# Calculated formation energy, density of states near the Fermi level and volume per atom for crystals of space group R3m that contain bismuth

For 11 crystals of space group R3m that contain bismuth, the formation energy, density of states near the Fermi level and volume per atom were calculated with PBEsol. The calculations were done in GPAW 26.7.0. The table shows the results.

| crystal | formation energy (eV/atom) | DOS within 0.2 eV of the Fermi level (states/eV per atom) | volume per atom (Å³) |
|---|---|---|---|
| TiBiO3 | -2.060 | 0.584 | 12.41 |
| NiCu2Ag3Bi2 | 0.200 | 0.315 | 17.40 |
| AuBiSeO | -0.260 | 0.172 | 19.09 |
| SrAg4BiAs | -0.255 | 0.182 | 21.94 |
| In3Au2Bi | -0.189 | 0.388 | 24.58 |
| Ga2BiAs | -0.079 | 0.107 | 27.20 |
| LaLuBiP | -1.198 | 0.255 | 27.27 |
| LaLuBiAs | -1.172 | 0.190 | 28.38 |
| YBiTeSe | -0.706 | 0.527 | 29.27 |
| LaLuBiSb | -1.023 | 0.168 | 30.98 |
| CuBiTe2 | 0.056 | 0.392 | 31.42 |

I could not find a clear trend between the volume per atom and the density of states near the Fermi level in this table.